For 11 crystals of the Cu3Au type, we calculated transverse speed of sound and Grüneisen parameter with PBEsol as implemented in VASP, and the results are collected below.

| crystal | transverse speed of sound (km/s) | Grüneisen parameter at 300 K |
|---|---|---|
| Li3Cu | 2.28 | 1.18 |
| TiZn3 | 2.62 | 1.73 |
| TaCo3 | 3.41 | 1.90 |
| CaPb3 | 1.41 | 1.91 |
| LaTl3 | 1.47 | 2.04 |
| NiMo3 | 2.90 | 2.09 |
| NiW3 | 2.27 | 2.09 |
| AgMo3 | 3.01 | 2.16 |
| TaRh3 | 3.47 | 2.25 |
| TaIr3 | 3.25 | 2.29 |
| LiAu3 | 1.50 | 2.30 |

The Grüneisen parameter runs from 1.18 for Li3Cu up to 2.30 for LiAu3. For these crystals, the transverse speed of sound does not follow the Grüneisen parameter in any consistent way. Look at TaCo3 1.90, TaRh3 2.25, TaIr3 2.29: a single element moves down its group, and the Grüneisen parameter goes up every time.